This table holds calculated change in volume per atom and distance to the site's neighbours for 12 point defects in crystals that contain zirconium. The calculations used PET-MAD-S 1.6 and were run in UPET.

| crystal | crystal structure | defect | change in volume (%) | mean distance to neighbours (Å) |
|---|---|---|---|---|
| ZrTa2N3 | P-6m2 | 16.7% Cl | 9.60 | 2.8413 |
| Zr2HfTiSi4 | Pm | Na-doped, cell of 32 atoms | 0.42 | 2.7593 |
| ZrHfTiN3 | P3m1 | F-doped, cell of 24 atoms | 1.27 | 2.3856 |
| ZrN | rock salt | 25% B | 4.61 | 2.3348 |
| KZrCuS3 | Cmcm | Zn-doped, cell of 36 atoms | 0.69 | 2.3065 |
| Zr2TaNb5N5 | Pmm2 | Sb-doped, cell of 26 atoms | 1.48 | 2.3012 |
| ZrTa4C5 | R-3m | 20% B | 1.63 | 2.2768 |
| Zr2Hf3N5 | R-3m | Mo-doped, cell of 30 atoms | −0.82 | 2.2721 |
| ZrHfCN | R3m | Ti-doped, cell of 28 atoms | −1.21 | 2.2584 |
| ZrHfNbN3 | Imm2 | Ta-doped, cell of 30 atoms | −0.61 | 2.2498 |
| ZrTa2WC4 | Cmmm | Nb-doped, cell of 32 atoms | 0.56 | 2.2371 |
| ZrHfN | Pmn2_1 | Nb-doped, cell of 24 atoms | −1.09 | 2.2256 |

Of the crystals in the table, ZrTa2N3 with 16.7% Cl has the largest change in volume per atom, at 9.60 %, and Ti-doped ZrHfCN has the smallest change in volume per atom, at −1.21 %. The change in volume per atom and the distance to the site's neighbours tend to move together in this set: crystals with a larger change in volume per atom usually have a larger distance to the site's neighbours.

Against this trend, ZrTa4C5 with 20% B has a distance to the site's neighbours of 2.2768 Å, which is smaller than the 2.7593 Å of Na-doped Zr2HfTiSi4, although its change in volume per atom of 1.63 % is larger than the 0.42 % of Na-doped Zr2HfTiSi4. Crystals that contain hafnium (6 of them) average −0.34 % in change in volume per atom, while the others average 3.09 %.